### Point defects in crystals that contain copper and their calculated maximum gap near the Fermi level and distance to the site's neighbours

I used GPAW with PBEsol to calculate the maximum gap near the Fermi level and distance to the site's neighbours of 14 point defects in crystals that contain copper, and the table lists the results.

```
crystal     crystal structure                                                               defect  max. gap near the Fermi level (eV)  mean distance to neighbours (Å)
NaLiCu2Se2               P4mm                                                               25% Br                                 0.5                           3.2974
CdCu2SiSe4                I-4                                           Bi-doped, cell of 32 atoms                                 0.5                           2.8185
NbCu3Se4                P-42m    Sb-doped, −3% biaxial strain in the (001) plane, cell of 32 atoms                                 1.0                           2.6838
AlCuGeSe4                 I-4                                           Hg-doped, cell of 35 atoms                                 0.9                           2.6288
Cu2ZnSnSe4                I-4  Cd-doped, +2.4% biaxial strain in the (001) plane, cell of 32 atoms                                 0.2                           2.6218
Li2Cu2TeSe               P4mm                                           As-doped, cell of 24 atoms                                 0.7                           2.6024
Cu2ZnSnS4                 I-4                                                               25% Cl                                 0.9                           2.5940
TaCu3Se3S                 R3m                                           Sn-doped, cell of 32 atoms                                 1.3                           2.5416
Cu4BrCl3                 P3m1                                                             6.25% Mg                                 0.4                           2.5061
TaCu3S4                 P-43m                                                             8.33% Zn                                 1.8                           2.3935
GaCuSe2                 I-42d                      25% As, +1.2% biaxial strain in the (001) plane                                 0.2                           2.3854
CuAuO                    Cmme                                           Pb-doped, cell of 24 atoms                                 0.4                           2.3659
LiCu3I4                 P-43m                                           Se-doped, cell of 32 atoms                                 1.6                           2.3438
Cu2O                    Pn-3m                                                                25% N                                 0.8                           1.8082
```

Among these crystals, the distance to the site's neighbours reaches its maximum of 3.2974 Å for NaLiCu2Se2 with 25% Br and its minimum of 1.8082 Å for Cu2O with 25% N. Across this set, the distance to the site's neighbours gives no reliable indication of the maximum gap near the Fermi level.

The 8 crystals that contain selenium have a mean distance to the site's neighbours of 2.6975 Å, and the others one of 2.3352 Å. With a distance to the site's neighbours of 2.6218 Å, Cd-doped Cu2ZnSnSe4 is close to Cu2ZnSnS4 with 25% Cl at 2.5940 Å. Their maximum gaps near the Fermi level, 0.2 eV and 0.9 eV, are clearly different.